Density, mean nearest-neighbour distance and Debye temperature of selected crystals of space group Pm that contain sulfur

We report the density, mean nearest-neighbour distance and Debye temperature of 17 crystals of space group Pm that contain sulfur. All values were obtained from PET-MAD-S 1.6 calculations performed with UPET 0.3.1.

| crystal | density (g/cm³) | mean nearest-neighbour distance (Å) | elastic Debye temperature (K) |
|---|---|---|---|
| Cs4Hg2TeS3 | 4.780 | 2.8607 | 86.76 |
| Sb4Te4SeS | 5.702 | 2.8279 | 149.75 |
| ZnHg3TeSe2S | 7.217 | 2.5659 | 160.05 |
| Cd4TeSe2S | 5.414 | 2.6250 | 172.31 |
| Ga2Tl2SeS3 | 6.192 | 2.4784 | 198.80 |
| Zn3Cd3Te4SeS | 5.513 | 2.5818 | 200.04 |
| Pd2Te2SeS | 7.300 | 2.5571 | 214.67 |
| ZnCd3SeS3 | 4.868 | 2.4531 | 221.59 |
| Cd3Sn2PbS6 | 5.879 | 2.7225 | 235.46 |
| InCuSeS | 5.268 | 2.3768 | 245.82 |
| Ga2Au2SeS3 | 7.662 | 2.4351 | 255.62 |
| Mg4TeSeS2 | 2.929 | 2.5122 | 271.48 |
| Cu2SeC2SN2 | 3.326 | 1.4914 | 279.82 |
| Zn3CdSeS3 | 4.620 | 2.3718 | 285.42 |
| Zn4TeSeS2 | 4.913 | 2.3938 | 286.84 |
| Zn6Be4Te6SeS3 | 4.968 | 2.3582 | 287.16 |
| Mg6AlB3S12 | 2.347 | 2.0886 | 433.71 |

Of all entries, Mg6AlB3S12 shows the highest Debye temperature, 433.71 K, whereas the Debye temperature of Cs4Hg2TeS3, 86.76 K, is the lowest. Crystals with a larger mean nearest-neighbour distance tend to have a lower Debye temperature. A counterexample is given by Cd3Sn2PbS6 and Ga2Tl2SeS3. With a mean nearest-neighbour distance of 2.7225 Å, Cd3Sn2PbS6 exceeds Ga2Tl2SeS3 (2.4784 Å) in this respect, but its Debye temperature, 235.46 K, is higher than the 198.80 K found for Ga2Tl2SeS3.